The table below gives calculated bulk modulus and volume per atom for 9 crystals of space group Pm, obtained with PET-OMAD-S+D3(BJ) as implemented in UPET 0.3.1.

| crystal | bulk modulus (GPa) | volume per atom (Å³) |
|---|---|---|
| ScAl3In4N8 | 160 | 13.11 |
| Al3GaAs2P2 | 79 | 20.97 |
| ZnCd3Te2Se2 | 52 | 28.52 |
| W2Mo2Te5SeS2 | 68 | 20.89 |
| Mg3Zn2Cd3S8 | 66 | 21.80 |
| MgZn2CdTe4 | 47 | 29.65 |
| W2Mo2SeS7 | 79 | 16.71 |
| Mg3Cd5S8 | 63 | 23.20 |
| Mo4Te2Se5S | 69 | 19.35 |

As a rule, though not without exception, a higher bulk modulus is accompanied by a smaller volume per atom in this set. Al3GaAs2P2 and Mo4Te2Se5S go against this tendency. The bulk modulus of Al3GaAs2P2 is higher (79 GPa compared with 69 GPa), but its volume per atom, at 20.97 Å³, is larger than the 19.35 Å³ of Mo4Te2Se5S.

The mean bulk modulus is 57 GPa for the 4 crystals that contain cadmium and 91 GPa for those that do not. At 160 GPa, the bulk modulus of ScAl3In4N8 is the highest in the table, whereas that of MgZn2CdTe4, at 47 GPa, is the lowest.